Here we turn to 13 crystals that contain indium, whose density, formation energy and volume per atom were calculated with PET-MAD-S 1.6. All calculations were made in UPET 0.3.1, and the table below sets out the results.

```
crystal        structure  density (g/cm³)  formation energy (eV/atom)  volume per atom (Å³)
Y3Sc2InN6             Cm             5.81                     -1.6985                 13.24
Al2In2Se3S3           C2             4.79                     -0.8590                 21.38
Al3GaInAs5          Imm2             4.44                     -0.5238                 23.93
AlIn2As3           I-4m2             5.04                     -0.4457                 26.44
GaIn5AsP5           Pmm2             4.80                     -0.3810                 25.17
In4Sb3As            P3m1             5.62                     -0.2461                 33.25
Na8InHg3Pb4        P-6m2             6.15                     -0.2339                 29.16
AlGa5InSb7           R3m             5.34                     -0.2308                 29.84
In4As3N            P-43m             5.90                     -0.1912                 24.58
In2BiP               R3m             6.17                     -0.1368                 31.61
InN          zinc blende             6.86                     -0.1131                 15.59
In8Ag6BiSb            Cm             8.30                      0.0152                 23.71
In5Cu2Sn            P4mm             7.84                      0.0775                 21.72
```

A higher density mostly goes together with a higher formation energy in this table, although some crystals depart from this. The tendency does not hold for Y3Sc2InN6 and GaIn5AsP5. Here the crystal with the higher density, Y3Sc2InN6 (5.81 g/cm³ against 4.80 g/cm³), has the lower formation energy: -1.6985 eV/atom against -0.3810 eV/atom. Y3Sc2InN6 and In4As3N have nearly the same density, 5.81 g/cm³ and 5.90 g/cm³, but clearly different formation energy: -1.6985 eV/atom for Y3Sc2InN6 and -0.1912 eV/atom for In4As3N.